In this example, the unnamed code and PBEsol were used to calculate the shear modulus and Debye temperature for 15 crystals of space group P1, and the results are collected in the table below. Unlike the other columns, the mean atomic mass comes from the formula alone, not from the calculations.

```
crystal        mean atomic mass (u)  shear modulus (GPa)  elastic Debye temperature (K)
ZrTiSi2O8                      26.9                15.22                            306
Mg4Si2GeSnN8                   28.5                84.28                            668
Mg4SiGeSn2N8                   34.2                73.34                            575
TaV3O10                        35.3                65.77                            521
SiGeSn2O8                      38.8                12.13                            232
Si4SnC                         40.5                63.44                            519
Si8GeSn                        41.6                54.95                            490
AlGa3In2N6                     45.8                87.57                            542
Ga3In2AsN4                     57.0                64.11                            428
Pb2BiSb3S6O6                   70.9                23.92                            246
MgZnCd2TeSe3                   84.9                16.97                            202
MgZnCd2Te2Se2                  91.0                16.35                            193
Hf3TiSe8                      101.3                31.29                            238
Zn2Cd4Te5S                    104.2                17.41                            187
InAgTeSe                      107.3                24.15                            209
```

The highest Debye temperature belongs to Mg4Si2GeSnN8, at 668 K. At the other end sits Zn2Cd4Te5S, whose Debye temperature of 187 K is the lowest in the table. As a general pattern, the Debye temperature tends to be higher where the shear modulus is higher. Some crystals may not follow it. Not every pair follows it. Compare Zn2Cd4Te5S and SiGeSn2O8: the shear modulus of Zn2Cd4Te5S is 17.41 GPa, that of SiGeSn2O8 is 12.13 GPa, but for the Debye temperature we find 187 K for Zn2Cd4Te5S and 232 K for SiGeSn2O8, so the Debye temperature of Zn2Cd4Te5S is lower. Another counterexample comes from InAgTeSe and ZrTiSi2O8. If you look at the shear modulus, InAgTeSe has the higher value (24.15 GPa against 15.22 GPa). Now look at the Debye temperature. Here InAgTeSe has 209 K and ZrTiSi2O8 has 306 K, so the Debye temperature of InAgTeSe is lower than that of ZrTiSi2O8. If we average separately, the 4 crystals that contain nitrogen reach a mean Debye temperature of 553 K, and the rest reach 304 K.